Calculated band gap, electron affinity and ionisation energy of films that contain tin

Each row gives the calculated band gap, electron affinity and ionisation energy for one of 10 films that contain tin. The calculations used HSE06@PBE, run in GPAW 26.7.0. Prior to the calculations, each structure was relaxed using r2SCAN.

```
crystal        crystal structure             film  band gap (eV)  electron affinity (eV)  ionisation energy (eV)
GeSnO4(010)                 Cmmm           13.3 Å          2.670                     6.1                    8.78
Ge2SnO6(001)                C2/c           10.6 Å          2.900                     5.7                    8.58
HfSnO4(100)                 Cmmm            6.7 Å          3.448                     5.5                    8.92
Rb2SnBr6(111)              Fm-3m           12.3 Å          2.568                     4.6                    7.15
CdSnP2(110)                I-42d            8.3 Å          1.569                     4.1                    5.65
GeSnSe2(110)              Cmc2_1            4.2 Å          1.769                     4.0                    5.75
GeSnTe2(010)                  Cm           12.9 Å          1.001                     3.9                    4.89
Cs2SnCl6(111)              Fm-3m            6.2 Å          4.367                     3.4                    7.81
Si3Sn(100)                Pmn2_1  8.1 Å, H-capped          1.739                     3.3                    5.01
SnC(110)             zinc blende  9.0 Å, H-capped          2.512                     2.4                    4.94
```

- Of all entries, Cs2SnCl6(111) has the largest band gap, at 4.367 eV. GeSnTe2(010) has the smallest, at 1.001 eV.
- The ionisation energy and the band gap broadly increase together across the table.
- The trend does not hold for GeSnO4(010) against Cs2SnCl6(111). Although GeSnO4(010) has a higher ionisation energy, 8.78 eV compared with 7.81 eV, its band gap of 2.670 eV is smaller than the 4.367 eV of Cs2SnCl6(111).
- GeSnTe2(010) and SnC(110) are close in ionisation energy, at 4.89 eV and 4.94 eV, yet well apart in band gap, at 1.001 eV and 2.512 eV.